### Table of density of states near the Fermi level and work function for films that contain germanium

The table below lists the density of states near the Fermi level and work function of 6 films that contain germanium, as calculated with vdW-DF3-opt2 in Quantum ESPRESSO 7.5. Before these calculations, the structures had been relaxed using PBEsol.

```json
[
  {"crystal": "BaMg2Ge2(100)", "film": "9 Å, Mg at the surface", "DOS within 0.2 eV of the Fermi level (states/eV per atom)": 0.307, "work function (eV)": 3.373},
  {"crystal": "BaMgAlGe2(100)", "film": "9 Å, Al at the surface", "DOS within 0.2 eV of the Fermi level (states/eV per atom)": 0.465, "work function (eV)": 3.510},
  {"crystal": "BaMgCdGe2(100)", "film": "9 Å, Cd at the surface", "DOS within 0.2 eV of the Fermi level (states/eV per atom)": 0.398, "work function (eV)": 3.596},
  {"crystal": "Hf5Ge3Pb2Te5(100)", "film": "10 Å, Pb at the surface", "DOS within 0.2 eV of the Fermi level (states/eV per atom)": 0.358, "work function (eV)": 4.429},
  {"crystal": "HfGeTe(100)", "film": "10 Å, Ge at the surface", "DOS within 0.2 eV of the Fermi level (states/eV per atom)": 0.331, "work function (eV)": 4.604},
  {"crystal": "Hf5Si2Ge3Te5(100)", "film": "10 Å, Si at the surface", "DOS within 0.2 eV of the Fermi level (states/eV per atom)": 0.349, "work function (eV)": 4.626}
]
```

The highest density of states near the Fermi level in the table was that of BaMgAlGe2(100) (0.465 states/eV per atom), and the lowest was that of BaMg2Ge2(100) (0.307 states/eV per atom). Within this table, the density of states near the Fermi level showed no consistent dependence on the work function.